Computed elastic constant C12 and Debye temperature for crystals that contain ruthenium

The table lists elastic constant C12 and Debye temperature for 14 crystals that contain ruthenium, all calculated with PET-OMAD-S in UPET 0.3.1.

```
crystal            C12 (GPa)  elastic Debye temperature (K)
Al2NiRu (Heusler)        144                          509.4
TaAlRu2 (Heusler)        147                          456.1
Ru4Si3Ge (R3)            134                          439.5
Ru4Si3Sn (R3)            144                          427.8
Ga2CoRu (P4/mmm)         154                          424.7
TaNbRu6 (P4/mmm)         226                          423.2
Ga2RhRu (Heusler)        143                          415.8
HfPdRuSi2 (I-4m2)        156                          413.8
TaNbRuW (F-43m)          171                          347.2
HfRu (CsCl type)         108                          344.6
ScHfRu2 (P4/mmm)          92                          341.5
RuWMo2 (Heusler)         245                          336.4
RuTe2 (Pa-3)              53                          328.5
GaAgPtRu (F-43m)         180                          257.6
```

Of the crystals in the table, Al2NiRu has the highest Debye temperature, 509.4 K, and GaAgPtRu the lowest Debye temperature, 257.6 K. In this table the elastic constant C12 and the Debye temperature show no clear relation.